# Values of elastic constant C13 and elastic constant C12 in crystals that contain tungsten

The elastic constant C13 and elastic constant C12 of 15 crystals that contain tungsten are given in the table. All of them were obtained from calculations with PBEsol in the unnamed plane-wave code.

| crystal | structure | C13 (GPa) | C12 (GPa) |
|---|---|---|---|
| TaAl6W | P4/mmm | 74.19 | 143.9 |
| WSi3C4 | P3m1 | 90.41 | 132.7 |
| TiWGe | P-62m | 143.48 | 181.8 |
| Nb5Cr4W | P4/mmm | 147.86 | 147.4 |
| HfAl2W3C2 | P3m1 | 149.32 | 100.1 |
| Nb5W2 | I4/mmm | 155.45 | 164.6 |
| TaW7 | P-4m2 | 155.67 | 159.1 |
| TiCuRuW | P4mm | 180.60 | 199.4 |
| RuW | WC type | 185.31 | 278.8 |
| ZrHf2WN4 | P3m1 | 192.35 | 186.1 |
| Nb4W5 | P-3m1 | 192.49 | 193.3 |
| VWC2 | P-4m2 | 195.91 | 215.9 |
| Ta2IrW | P4/mmm | 200.43 | 257.2 |
| NbW2CN2 | P3m1 | 222.21 | 194.9 |
| TaWN | P3m1 | 286.78 | 189.4 |

Of the crystals in the table, TaWN has the highest elastic constant C13 (286.78 GPa) and TaAl6W the lowest elastic constant C13 (74.19 GPa). As a rough guide, the crystals whose elastic constant C12 is higher are mostly also the ones whose elastic constant C13 is higher. The tendency does not hold for RuW and TaWN. Although RuW has a higher elastic constant C12 (278.8 GPa against 189.4 GPa), its elastic constant C13 (185.31 GPa) is lower than that of TaWN (286.78 GPa). The elastic constant C12 is almost identical for ZrHf2WN4 and TaWN, at 186.1 GPa and 189.4 GPa. Their elastic constant C13 is not: 192.35 GPa for ZrHf2WN4 and 286.78 GPa for TaWN. Among the 3 crystals that contain nitrogen, the elastic constant C13 averages 233.78 GPa, while the other crystals average 155.93 GPa.